**Computed change in volume per atom and distance to the site's neighbours of point defects in crystals that contain niobium**

For 14 point defects in crystals that contain niobium, the table gives the change in volume per atom and distance to the site's neighbours that VASP yields at the PBE level.

```
crystal      crystal structure                                                              defect  change in volume (%)  mean distance to neighbours (Å)
LaYNb2O8                    C2                                           H-doped, cell of 24 atoms                 -1.13                             1.92
Nb                         bcc                                                             3.12% V                 -0.80                             2.82
NbAsP                     C2/m                                                             8.33% W                 -0.54                             2.66
Ta3Nb3Ru2C4              P-3m1                                                              25% Ge                  0.31                             2.96
HfNbC2                    Pmmm  Y-doped, +0.8% biaxial strain in the (100) plane, cell of 32 atoms                  0.74                             2.36
TaNbCo6                 P4/mmm                                                            8.33% Cu                  0.89                             2.58
Nb3W3C5                     Cm                                                               20% B                  1.20                             2.22
NbC                  rock salt                                                            6.25% Sn                  1.27                             2.28
Ti7NbC4                    R3m                                                            12.5% Cl                  2.39                             2.34
TaNb2CN2                  P3m1                                          Pb-doped, cell of 24 atoms                  3.37                             2.48
NbVCN                      R3m                                          Cl-doped, cell of 28 atoms                  3.97                             2.51
NbMoSi2Ge2                  Pm                                                              25% In                  4.10                             2.91
TaNbC2                   P-6m2                                                             12.5% P                  5.75                             2.43
LiNbO3                     R-3                                          Pb-doped, cell of 40 atoms                  6.64                             2.46
```

The distance to the site's neighbours ranges from 1.92 Å for H-doped LaYNb2O8 to 2.96 Å for Ta3Nb3Ru2C4 with 25% Ge. Sorting by the change in volume per atom leaves the distance to the site's neighbours without any clear pattern.